For 11 bromine-doped crystals, I calculated the change in volume per atom, distance to the site's neighbours and substitution energy with r2SCAN, using the unnamed code. The values are collected below.

```
crystal     crystal structure                      defect  change in volume (%)  mean distance to neighbours (Å)  substitution energy (eV)
GeNi2O4                spinel  Br-doped, cell of 28 atoms                   5.7                            2.371                      5.08
HfC                 rock salt  Br-doped, cell of 32 atoms                   3.7                            2.551                      2.73
AlN                  wurtzite  Br-doped, cell of 72 atoms                   2.8                            2.453                      9.88
Hg2SeS                   P3m1  Br-doped, cell of 32 atoms                   2.6                            2.991                     -0.27
CuBS2                   I-42d  Br-doped, cell of 32 atoms                   2.5                            2.260                      2.19
CdSe                rock salt  Br-doped, cell of 32 atoms                   1.0                            2.965                     -0.61
BaScCuSe3                Cmcm  Br-doped, cell of 36 atoms                   0.9                            2.849                      0.81
Cd5Te2SeS2                R3m  Br-doped, cell of 30 atoms                   0.6                            2.925                      0.11
GeSnSb2Te5                 Cm  Br-doped, cell of 36 atoms                   0.4                            3.166                     -0.84
NaSc2AgTe4             P4/mmm  Br-doped, cell of 32 atoms                  -0.1                            3.091                     -0.31
Hf5Te4                   I4/m  Br-doped, cell of 27 atoms                  -1.0                            2.888                      0.77
```

The substitution energy and the change in volume per atom broadly rise together. Crystals with a higher substitution energy mostly also have a larger change in volume per atom. This does not hold for Br-doped Hf5Te4 and Br-doped CdSe. Although the substitution energy of Br-doped Hf5Te4 is higher (0.77 eV compared with -0.61 eV), its change in volume per atom is smaller (-1.0 % compared with 1.0 %). For the 4 crystals that contain tellurium, the change in volume per atom averages 0.0 %. The remaining crystals average 2.7 %. The defect energies are for neutral defects, with atoms exchanged against the pure elements.